Crystals that contain molybdenum: calculated formation energy, density of states near the Fermi level, density and mean nearest-neighbour distance

The table below lists the calculated formation energy, density of states near the Fermi level, density and mean nearest-neighbour distance of 10 crystals that contain molybdenum. All values were obtained with LDA in VASP 6.6.1.

```
crystal	formation energy (eV/atom)	DOS within 0.2 eV of the Fermi level (states/eV per atom)	density (g/cm³)	mean nearest-neighbour distance (Å)
TaMo (Cmmm)	-0.11	0.62	14.31	2.72
Pt2WMo (P4/mmm)	-0.26	0.84	18.80	2.69
TiMo3 (Immm)	-0.17	0.63	9.29	2.67
Nb3AlCuMo3 (Pmm2)	-0.04	1.05	8.92	2.54
Mn3PdIrMo3 (Pm)	0.00	1.17	11.93	2.51
VMoP2 (P3m1)	-0.84	0.52	6.49	2.38
WMoS6 (P4/mmm)	-0.13	0.60	4.00	2.30
WMoN2 (P6_3/mmc)	-0.71	0.34	13.06	2.15
TaMoN (R3m)	-0.76	0.58	13.10	2.12
MoSnO4 (Cmmm)	-2.03	0.49	6.66	2.01
```

Among these crystals, TaMo has the largest mean nearest-neighbour distance at 2.72 Å, while MoSnO4 has the smallest at 2.01 Å. As a rule, though not without exceptions, a higher density of states near the Fermi level goes along with a larger mean nearest-neighbour distance in this set. The trend does not hold for Mn3PdIrMo3 and TaMo. Although the density of states near the Fermi level of Mn3PdIrMo3, 1.17 states/eV per atom, is higher than that of TaMo, 0.62 states/eV per atom, its mean nearest-neighbour distance is smaller, at 2.51 Å against 2.72 Å.